**Films that contain calcium: band gap and electron affinity**

Below are the band gap and electron affinity of 10 films that contain calcium. They were calculated with VASP 6.6.1, using PBE+D3(BJ). All structures used here had been relaxed beforehand with PBE.

| crystal | crystal structure | film | band gap (eV) | electron affinity (eV) |
|---|---|---|---|---|
| CaZn2Sb2(10-11) | – | 14 Å, Zn at the surface | 0.3 | 3.62 |
| CaAl2SiPb(11-20) | P3m1 | 8.7 Å | 0.2 | 3.50 |
| Ca4LiGaAs4(010) | Cm | 8.5 Å | 0.5 | 3.35 |
| CaHCl(11-20) | P6_3/mmc | 3.8 Å | 3.1 | 2.51 |
| SrCaGe(001) | Pnma | 18.4 Å | 0.1 | 2.37 |
| SrCaTeS(11-20) | R3m | 8.8 Å | 2.0 | 2.37 |
| CaF2(010) | Pnma | 5.5 Å | 6.7 | 1.77 |
| CaO(110) | rock salt | 8.6 Å | 2.0 | 1.54 |
| SrCa2F6(110) | Immm | 13.0 Å | 6.5 | 1.36 |
| BaCaF4(11-20) | R-3m | 8.4 Å | 5.5 | 0.94 |

Of all entries, the band gap of CaF2(010) was largest (6.7 eV), and that of SrCaGe(001) was smallest (0.1 eV). Crystals with a larger band gap mostly had a smaller electron affinity.

Ca4LiGaAs4(010) and SrCaGe(001) did not follow this tendency. Ca4LiGaAs4(010) had the larger band gap of the two (0.5 eV against 0.1 eV), but its electron affinity of 3.35 eV was larger than the 2.37 eV of SrCaGe(001). Of the entries, 3 contain fluorine. Their mean band gap was 6.2 eV, compared with 1.2 eV for the others.